The table lists the work function and density of states near the Fermi level of 10 films with (001) faces, as calculated with PW91 in Quantum ESPRESSO. The calculations were done on structures that had previously been relaxed with PBE.

```
crystal         crystal structure                     film  work function (eV)  DOS within 0.2 eV of the Fermi level (states/eV per atom)
HfNbC2(001)                     –   9 Å, Hf at the surface                3.54                                                      0.277
Cu(001)                         –  11 Å, Cu at the surface                4.55                                                      0.336
Au3Sn8Bi4(001)                  –  10 Å, Bi at the surface                3.94                                                      0.381
NbC(001)                        –   9 Å, Nb at the surface                3.65                                                      0.407
AuSn4(001)                      –  10 Å, Sn at the surface                4.34                                                      0.461
HfN(001)                rock salt                    4.5 Å                2.84                                                      0.475
Na(001)                     Pm-3n                   10.8 Å                2.59                                                      0.532
NbMoC2(001)                     –   9 Å, Mo at the surface                4.19                                                      0.685
LaGa2Bi3(001)                   –  10 Å, Ga at the surface                4.70                                                      1.069
TiCu(001)                       –  12 Å, Ti at the surface                4.15                                                      1.150
```

Between work function and density of states near the Fermi level, no clear connection can be made out for these crystals. Among the listed crystals, the density of states near the Fermi level is highest for TiCu(001), at 1.150 states/eV per atom, and lowest for HfNbC2(001), at 0.277 states/eV per atom.